The following table gives 12 crystals of four elements together with their volume per atom and formation energy, as obtained from PBEsol calculations run in VASP.

```
crystal             volume per atom (Å³)  formation energy (eV/atom)
Ca2TiNiO6 (P4/mmm)                 10.62                      −2.432
Sr2NiSeO6 (I4/m)                   11.42                      −1.749
GaInCu2O4 (C2/m)                   12.31                      −1.273
Li2NbBiO6 (C2/m)                   12.76                      −1.931
ZrCo5RuGe6 (Cmm2)                  13.19                      −0.397
CoNiPtSi6 (P3m1)                   13.75                      −0.517
ScGaIn2N4 (I-4)                    14.05                      −0.566
ZrNb2PdSi4 (Pm)                    15.45                      −0.594
Zr2NiPtGe2 (P-4m2)                 17.86                      −0.920
HgSnAsN (R3m)                      21.30                       0.441
Ga5In2Sb5P2 (Cm)                   27.41                      −0.119
MgScTe2I (P2/m)                    28.49                      −0.864
```

Crystals with a higher formation energy tend to have a larger volume per atom as well, although the trend is not strict. Look at ZrCo5RuGe6 and Zr2NiPtGe2 to see that the rule is not strict: ZrCo5RuGe6 has a higher formation energy (−0.397 eV/atom against −0.920 eV/atom), but a smaller volume per atom (13.19 Å³ against 17.86 Å³). At one end of the range is MgScTe2I, whose volume per atom is largest in the table at 28.49 Å³, and at the other end is Ca2TiNiO6, whose volume per atom is smallest, at 10.62 Å³. The 4 crystals that contain oxygen have a mean volume per atom of 11.78 Å³, while the rest average 18.94 Å³.

These results do not show that every crystal listed can be made. Some of them have so far existed only on paper.